I calculated the volume per atom and band gap of 7 crystals that contain silicon with r2SCAN in the unnamed plane-wave code, and the table below lists the results. The mean atomic mass is not a result of the calculations. It follows directly from the formula.

| crystal | structure | volume per atom (Å³) | band gap (eV) | mean atomic mass (u) |
|---|---|---|---|---|
| TiSi3O8 | Cmmm | 8.43 | 2.2 | 21.68 |
| SiSn3O8 | Cmmm | 10.91 | 2.1 | 42.68 |
| SiSn | zinc blende | 27.24 | 0.8 | 73.40 |
| MoSi2 | P6_222 | 13.30 | 0.2 | 50.71 |
| Ta6AlSiC4 | P-6m2 | 13.01 | 0.0 | 99.07 |
| Si5GePb2 | Cm | 24.68 | 0.0 | 78.43 |
| HfTa3Si4 | Pmmm | 15.98 | 0.0 | 104.21 |

Crystals with a larger band gap mostly have a lower mean atomic mass, though not without exceptions. Compare SiSn with MoSi2: the first has the larger band gap (0.8 eV against 0.2 eV) and still the higher mean atomic mass (73.40 u against 50.71 u).